The table below lists the effective electron mass, formation energy and band gap of 6 crystals that contain zirconium, all calculated with r2SCAN in VASP 6.6.1. Whether each of these crystals can be made is a question these calculations do not answer, and some of them exist only on paper.

| crystal | structure | electron mass (mₑ) | formation energy (eV/atom) | band gap (eV) |
|---|---|---|---|---|
| ZrHfRu2N4 | P2/m | 0.21 | −0.957 | 0.601 |
| BaSc2ZrO6 | P4/mmm | 0.84 | −3.205 | 1.611 |
| ZrSiGeSnO8 | Pmmm | 0.39 | −2.400 | 1.873 |
| MgZrAl2O6 | P4/mmm | 0.71 | −2.997 | 2.330 |
| ZrHf2SiO8 | Cmm2 | 0.83 | −3.498 | 3.195 |
| ZrHf3O8 | Amm2 | 0.95 | −3.852 | 4.980 |

If the crystals are compared in pairs, the one with the higher formation energy mostly has the smaller band gap. ZrSiGeSnO8 and BaSc2ZrO6 go against this trend. ZrSiGeSnO8 has the higher formation energy of the two (−2.400 eV/atom against −3.205 eV/atom), yet its band gap, 1.873 eV, is larger than that of BaSc2ZrO6, 1.611 eV. Of the crystals listed, ZrHf3O8 has the largest band gap, 4.980 eV, and ZrHfRu2N4 the smallest, 0.601 eV.